Lattice parameter a and density of crystals of space group P2 that contain oxygen

I calculated lattice parameter a and density for 8 crystals of space group P2 that contain oxygen with MACE-MPA-0+D3(BJ), using MACE. The results are collected in the table below. The mean atomic mass is given by the formula and was not part of the calculations.

| crystal | a (Å) | mean atomic mass (u) | density (g/cm³) |
|---|---|---|---|
| YScTa2O8 | 4.969 | 52.0 | 7.0 |
| SnSiO4 | 5.742 | 35.1 | 4.2 |
| Hg4TeSO8 | 6.350 | 77.9 | 6.9 |
| HfSiSnO6 | 5.532 | 46.8 | 3.9 |
| Y2TaSbO8 | 5.143 | 50.7 | 6.7 |
| ZrHfSi2O8 | 5.276 | 37.8 | 5.6 |
| TiSiO4 | 5.462 | 23.3 | 2.3 |
| Zr2Si3GeO12 | 5.595 | 29.5 | 3.3 |

The largest value of density in this set, 7.0 g/cm³, is that of YScTa2O8. The smallest, 2.3 g/cm³, is that of TiSiO4. Crystals with a higher mean atomic mass mostly have a higher density as well. Hg4TeSO8 and YScTa2O8 are an exception. Hg4TeSO8 has the higher mean atomic mass (77.9 u against 52.0 u). Yet its density is lower, at 6.9 g/cm³ against 7.0 g/cm³. For every crystal the density follows from two numbers: the mean atomic mass in u and the volume per atom in Å³. Their quotient, multiplied by 1.6605, is the density in g/cm³. The 5 crystals that contain silicon have a mean density of 3.9 g/cm³. The others have a mean of 6.9 g/cm³.